## Table of densities of states near the Fermi level for crystals that contain tellurium

This table covers 9 crystals that contain tellurium. Their densities of states near the Fermi level were obtained from calculations with PBEsol in GPAW 26.7.0 with local orbitals. The column for mean atomic mass reflects only the formula of each crystal, not any calculated property.

```
crystal,structure,mean atomic mass (u),DOS within 0.2 eV of the Fermi level (states/eV per atom)
Sr2CdTeS6,I4/m,61,0.170
Pd3TeSe5,P31m,94,0.402
GaAgTeSe,P3m1,96,0.360
PtSnTe2S2,P2/m,106,0.230
GaGeSbTe4,I-4m2,111,0.501
InGeSbTe4,I-4m2,117,0.409
NbAu3Te2S2,Cmm2,125,0.285
GeBiTe2,P2/m,134,0.490
BiSbTe4,C2/m,140,0.573
```

- Crystals with a higher density of states near the Fermi level generally have a higher mean atomic mass as well.
- One departure from the trend concerns Pd3TeSe5 and PtSnTe2S2. The density of states near the Fermi level is 0.402 states/eV per atom for Pd3TeSe5 and 0.230 states/eV per atom for PtSnTe2S2, while the mean atomic mass is 94 u and 106 u respectively, so the mean atomic mass of Pd3TeSe5 is lower.
- Of all entries, the highest density of states near the Fermi level belongs to BiSbTe4 (0.573 states/eV per atom) and the lowest density of states near the Fermi level to Sr2CdTeS6 (0.170 states/eV per atom).